**Table of films that contain scandium with computed band gap and mean nearest-neighbour distance**

Here we have 7 films that contain scandium. Their band gap and mean nearest-neighbour distance were computed with PBEsol, using VASP.

```
crystal            crystal structure                   film  band gap (eV)  mean nearest-neighbour distance (Å)
ScBN2(11-20)                    P3m1                  4.6 Å            1.4                                1.631
ScAlO3(11-20)                    R3m                 11.2 Å            3.9                                1.873
Sc3InN4(11-20)                  R-3m                  6.4 Å            0.9                                2.088
Sc2BiBrO4(101)                     –  7 Å, O at the surface            2.8                                2.092
YSc2N3(010)                     Immm                  4.6 Å            0.4                                2.154
Sc2S3(010)                      C2/m                 16.4 Å            1.0                                2.503
LuScNi2Sb2(11-20)                R3m                  6.5 Å            0.0                                2.559
```

If you compare crystals two at a time, the one with the larger band gap mostly has the smaller mean nearest-neighbour distance. The tendency does not hold for ScAlO3(11-20) and ScBN2(11-20). The band gap is 3.9 eV for ScAlO3(11-20) and 1.4 eV for ScBN2(11-20), while the mean nearest-neighbour distance is 1.873 Å and 1.631 Å respectively, so the mean nearest-neighbour distance of ScAlO3(11-20) is larger. The mean nearest-neighbour distance runs from 1.631 Å for ScBN2(11-20) up to 2.559 Å for LuScNi2Sb2(11-20).